For 7 crystals of space group Aem2, the density, effective electron mass and band gap were calculated with PBE using VASP 6.6.1, and the results are collected in the table below.

```
crystal       density (g/cm³)  electron mass (mₑ)  band gap (eV)
MgZnCdHgTe4              5.55               0.062           0.61
In2CdTe2Se2              5.28               0.101           0.65
Mg2ZnHgTe3Se             5.06               0.099           0.85
MgZnCd2Te4               5.03               0.093           1.07
Zn4TeSe2S                4.99               0.101           1.11
ScAlGaBN4                4.22               1.117           2.81
Al2GaBN4                 4.13               0.474           3.02
```

Among these crystals, the density is highest for MgZnCdHgTe4 (5.55 g/cm³) and lowest for Al2GaBN4 (4.13 g/cm³). Sorting the table by band gap yields the reverse of the order obtained by sorting by density. Averaged over the 3 crystals that contain cadmium, the density is 5.29 g/cm³. For the others, the mean is 4.60 g/cm³. As is common for PBE, the calculated band gaps are typically smaller than the measured values.